**Density and formation energy for a set of crystals of space group R-3m**

The table lists the density and formation energy of 10 crystals of space group R-3m, calculated with r2SCAN in the unnamed code.

```
crystal     density (g/cm³)  formation energy (eV/atom)
Ta2Nb3N5             11.031                       -1.06
SnPb6Te7              7.749                       -0.47
LaCo2Ge               7.664                       -0.25
Co3Pt2Si10            6.795                       -0.42
Nb2SiC                6.603                       -0.46
ScInN2                6.499                       -1.03
GaAlN2                5.877                       -0.80
AlIn                  5.523                        0.22
NaBiS2                5.144                       -0.90
Al4GaN5               4.860                       -1.19
```

Ta2Nb3N5 has the highest density, 11.031 g/cm³, and Al4GaN5 the lowest, 4.860 g/cm³. No clear link between density and formation energy appears in these data.